### Calculated band gaps of crystals of four elements

This report covers 13 crystals of four elements. Their band gaps were obtained from PBE calculations carried out in ABINIT and are given in the following table. It should be stated that the mean atomic mass follows from the formula alone and is not a calculated quantity.

```
crystal	structure	mean atomic mass (u)	band gap (eV)
YMgAuPb	F-43m	129.35	0.000
Zr3Ru2WSi3	Amm2	82.66	0.000
HfSnPb2O6	P4/mmm	80.76	2.302
Nb2Mo2Se5S	Pm	80.46	0.000
Ga10SbAsP8	Pm	57.09	0.270
AlGa3As2P2	Cm	55.99	1.035
BaNaGa3P4	P-43m	54.82	0.000
Y3AlIn2N6	P4mm	50.62	0.491
Cs2LiInF6	Fm-3m	50.16	5.254
Al4InAs2P3	R3m	46.55	1.354
LiTi2BiO6	Pmm2	40.76	2.700
ZrTiGe2O6	P4mm	38.03	1.712
Li2BiAsF12	P-1	32.86	2.776
```

The 3 crystals that contain lithium have a mean band gap of 3.577 eV, compared with 0.716 eV for the others. The table shows a tendency for the mean atomic mass to decrease as the band gap increases, though not without exceptions. This does not hold for HfSnPb2O6 and BaNaGa3P4. The band gap is 2.302 eV for HfSnPb2O6 and 0.000 eV for BaNaGa3P4, while the mean atomic mass is 80.76 u and 54.82 u, so the mean atomic mass of HfSnPb2O6 is higher. Likewise, Cs2LiInF6 has a larger band gap than ZrTiGe2O6 (5.254 eV and 1.712 eV, respectively), while the mean atomic mass of Cs2LiInF6, 50.16 u, is higher than the value of 38.03 u found for ZrTiGe2O6.